### Crystals that contain iron: density, elastic constant C12, elastic constant C44 and elastic constant C11

Below are the density, elastic constant C12, elastic constant C44 and elastic constant C11 of 9 crystals that contain iron. The calculations used SevenNet-0 as implemented in SevenNet.

| crystal | density (g/cm³) | C12 (GPa) | C44 (GPa) | C11 (GPa) |
|---|---|---|---|---|
| Fe8CoNi3 (P-3m1) | 9.08 | 213.43 | 53.91 | 388.4 |
| GaFe3 (Cu3Au type) | 8.05 | 161.88 | 91.54 | 222.7 |
| BaFeCO2 (P4/mmm) | 5.92 | 115.59 | 36.58 | 143.9 |
| NbMnFe4 (P6_3mc) | 8.27 | 101.19 | 50.37 | 207.6 |
| Al2Fe5 (R-3m) | 6.60 | 85.81 | 49.33 | 222.2 |
| GaFeSb2O6 (R3) | 5.91 | 63.48 | 2.54 | 123.2 |
| ScFeBiSbO6 (R3) | 6.38 | 59.45 | 24.36 | 133.7 |
| Mn3Fe2Co3 (R-3m) | 8.50 | 25.95 | 30.30 | 184.1 |
| Li2Fe2AsP (P4mm) | 4.42 | 24.25 | 19.67 | 129.2 |

Crystals with a higher elastic constant C11 mostly have a higher density as well. The tendency does not hold for GaFe3 and Mn3Fe2Co3. Although GaFe3 has a higher elastic constant C11 (222.7 GPa against 184.1 GPa), its density of 8.05 g/cm³ is lower than the 8.50 g/cm³ of Mn3Fe2Co3.

The density is highest for Fe8CoNi3, at 9.08 g/cm³, and lowest for Li2Fe2AsP, at 4.42 g/cm³. The 3 crystals that contain oxygen have a mean density of 6.07 g/cm³, the others a mean of 7.49 g/cm³.